### Crystals of two elements: calculated volume per atom and density

This table gathers calculated values of volume per atom and density for 11 crystals of two elements. The calculations used PBE and were run in the unnamed code. The mean atomic mass is set by the formula, not by the calculations.

```
crystal,structure,volume per atom (Å³),mean atomic mass (u),density (g/cm³)
CaOs,R-3m,18.81,115,10.164
Cu3W2,P6/mmm,16.22,112,11.433
AlRu4,P2_1/m,13.90,86,10.300
Zr2Ti,cubic Laves,22.09,77,5.771
Sc3Ru,Cu3Au type,19.86,59,4.932
SrO,R-3m,17.58,52,4.893
RbAl2,P6/mmm,29.76,46,2.593
Mg7Te,Fm-3m,23.58,37,2.621
GaH,I4/mmm,11.81,35,4.973
ZnO4,P-6m2,13.04,26,3.296
Si5C3,P-43m,12.70,22,2.884
```

The density and the mean atomic mass broadly rise together: where the density is higher, the mean atomic mass is mostly higher. Compare ZnO4 and RbAl2: the density is higher for ZnO4 (3.296 g/cm³ against 2.593 g/cm³), while the mean atomic mass of ZnO4 is lower (26 u against 46 u).

Density is mean atomic mass over volume per atom, so the larger volume per atom of RbAl2 (29.76 Å³ against 13.04 Å³ for ZnO4) makes it the less dense crystal despite its heavier atoms. We see the same departure for GaH compared with SrO. The density is higher for GaH (4.973 g/cm³ against 4.893 g/cm³), yet the mean atomic mass is lower for GaH (35 u against 52 u). Among these crystals, Cu3W2 has the highest density (11.433 g/cm³) and RbAl2 the lowest (2.593 g/cm³).